# Calculated maximum atomic spin moment and gap between filled and empty levels for copper-doped crystals

For 11 copper-doped crystals we now have maximum atomic spin moment and gap between filled and empty levels, calculated at the HSE06 level in VASP. They are all in the table. The structures used here were relaxed with r2SCAN first.

| crystal | crystal structure | defect | max. spin moment of an atom (μB) | gap between filled and empty levels (eV) |
|---|---|---|---|---|
| Cd2HgF6 | P-3m1 | Cu-doped, cell of 36 atoms | 0.85 | 3.7 |
| BN | wurtzite | Cu-doped, cell of 48 atoms | 0.82 | 1.0 |
| ZnGeO3 | R-3 | Cu-doped, cell of 40 atoms | 0.81 | 3.2 |
| MgZnO2 | Cm | Cu-doped, cell of 32 atoms | 0.77 | 2.9 |
| MgZnGeO4 | Imma | Cu-doped, cell of 28 atoms | 0.77 | 2.8 |
| TiZnO3 | R3c | Cu-doped, cell of 40 atoms | 0.75 | 3.4 |
| Mg3ZnO4 | P2/m | Cu-doped, cell of 32 atoms | 0.73 | 3.1 |
| ZnSiN2 | Pna2_1 | Cu-doped, cell of 32 atoms | 0.69 | 2.0 |
| ZnAg2SiS4 | Pc | Cu-doped, cell of 32 atoms | 0.41 | 0.5 |
| CdSe | wurtzite | Cu-doped, cell of 36 atoms | 0.26 | 0.0 |
| SiS2 | I-42d | Cu-doped, cell of 24 atoms | 0.12 | 0.0 |

Gap between filled and empty levels and maximum atomic spin moment tend to go up together here: where the gap between filled and empty levels is larger, the maximum atomic spin moment is mostly larger as well. Not every pair follows it. For Cu-doped TiZnO3 the gap between filled and empty levels is 3.4 eV and for Cu-doped BN it is 1.0 eV, but the maximum atomic spin moment of Cu-doped TiZnO3 (0.75 μB) is smaller than that of Cu-doped BN (0.82 μB). Splitting the table: the 5 crystals that contain oxygen average 3.1 eV in gap between filled and empty levels, the rest 1.2 eV.